**Density and volume per atom of crystals that contain molybdenum**

This table gives density and volume per atom for 14 crystals that contain molybdenum. They were computed in CP2K at the rev-vdW-DF2 level. The mean atomic mass is taken from the formula rather than from the calculations.

| crystal | structure | mean atomic mass (u) | density (g/cm³) | volume per atom (Å³) |
|---|---|---|---|---|
| TaMo | R-3m | 138.45 | 13.772 | 16.693 |
| WMo2 | Fmmm | 125.25 | 13.149 | 15.818 |
| RhIrMo6 | Pm-3 | 108.85 | 11.802 | 15.316 |
| W3MoSe8 | P-6m2 | 106.60 | 8.401 | 21.070 |
| Ti2Mo3 | C2/m | 76.72 | 8.060 | 15.804 |
| ReMoSe2S2 | R3m | 84.04 | 7.285 | 19.157 |
| WMoP2Br2 | P-6m2 | 83.59 | 7.272 | 19.088 |
| TiWMo2Se8 | Pm | 87.95 | 6.770 | 21.573 |
| W2Mo2SeS7 | Cm | 71.91 | 6.527 | 18.296 |
| ReMoS4 | Pmma | 68.40 | 6.453 | 17.602 |
| WMo3Se3S5 | Pm | 72.41 | 6.298 | 19.092 |
| ReMo3Se2S6 | P3m1 | 68.70 | 6.210 | 18.368 |
| MoSeS | P3m1 | 68.99 | 5.921 | 19.349 |
| Mo3SnS8 | P-6m2 | 55.25 | 4.829 | 19.001 |

Crystals with a higher mean atomic mass mostly have a higher density as well. Compare TiWMo2Se8 and Ti2Mo3: the mean atomic mass is 87.95 u for TiWMo2Se8 and 76.72 u for Ti2Mo3, while the density is 6.770 g/cm³ and 8.060 g/cm³. So the crystal with the higher mean atomic mass here has the lower density.

The volume per atom of TiWMo2Se8 is 21.573 Å³, against 15.804 Å³ for Ti2Mo3. This explains why TiWMo2Se8 is the less dense crystal despite its heavier atoms, since density is mean atomic mass over volume per atom. At 13.772 g/cm³, the density of TaMo is the highest in the table. The lowest is that of Mo3SnS8, at 4.829 g/cm³. Averaged over the 7 crystals that contain sulfur, the density is 6.218 g/cm³. For the rest it is 9.889 g/cm³.